Computed minimum direct gaps of crystals that contain aluminium

We calculated the minimum direct gaps of 14 crystals that contain aluminium with PBE+D3(BJ), using GPAW, and the results are collected in the table. The structures used here were not relaxed with the same method. They had been relaxed earlier with PBEsol. The mean atomic mass in the table is taken from the formula rather than from the calculations.

| crystal | structure | minimum direct gap (eV) | mean atomic mass (u) |
|---|---|---|---|
| CaLiAlF6 | P-31c | 8.0 | 20.89 |
| AlF3 | R-3c | 7.8 | 20.99 |
| MgAl2O4 | Cmcm | 5.2 | 20.32 |
| AlAsO4 | P3_221 | 4.1 | 27.65 |
| MgZnAl3GaO8 | R3m | 4.0 | 26.31 |
| AlCl3 | R-3c | 3.3 | 33.33 |
| AlSbO4 | P3_221 | 2.8 | 35.46 |
| AlSbO4 | P3_121 | 2.8 | 35.46 |
| AlCuO2 | P6_3/mmc | 2.8 | 30.63 |
| Al2GaP3 | Imm2 | 1.9 | 36.10 |
| Al2Ag2SeS3 | C2 | 1.7 | 55.61 |
| AlIn2AsP2 | Imm2 | 1.1 | 65.58 |
| AlGaSbAs | R3m | 0.4 | 73.35 |
| AlIn2N3 | P3m1 | 0.2 | 49.77 |

There is an inverse tendency here: a higher mean atomic mass usually comes with a smaller minimum direct gap. One exception is AlIn2AsP2 compared with AlIn2N3. Although the mean atomic mass of AlIn2AsP2 is higher, at 65.58 u against 49.77 u, its minimum direct gap of 1.1 eV is larger than the 0.2 eV of AlIn2N3. Of all the crystals listed, CaLiAlF6 has the largest minimum direct gap (8.0 eV) and AlIn2N3 the smallest (0.2 eV).